**Calculated density, elastic constant C11, elastic constant C44 and transverse speed of sound of crystals that contain lead**

Each of the 6 crystals that contain lead in this table comes with its density, elastic constant C11, elastic constant C44 and transverse speed of sound, as calculated with rev-vdW-DF2 in CP2K.

```
crystal,structure,density (g/cm³),C11 (GPa),C44 (GPa),transverse speed of sound (km/s)
K2Pb2SbP,P3m1,5.0,41.64,14,1.568
Pb2TeS,P4/mmm,7.4,77.69,15,1.877
Sn2Pb2TeSe2S,P4/mmm,6.7,80.15,16,1.994
Si3Ge5Pb2,I-4m2,5.5,97.63,37,2.379
Pd3Pb,Cu3Au type,12.6,174.93,57,1.910
IrPb,NiAs type,14.9,143.90,69,1.613
```

Look down the table and a trend appears: crystals whose density is higher usually have an elastic constant C44 that is higher. The trend does not hold for Pb2TeS and Si3Ge5Pb2. With 7.4 g/cm³ against 5.5 g/cm³, Pb2TeS is the one whose density is higher, but its elastic constant C44 is lower (15 GPa against 37 GPa). IrPb has the highest density in the table, at 14.9 g/cm³, and K2Pb2SbP the lowest, at 5.0 g/cm³.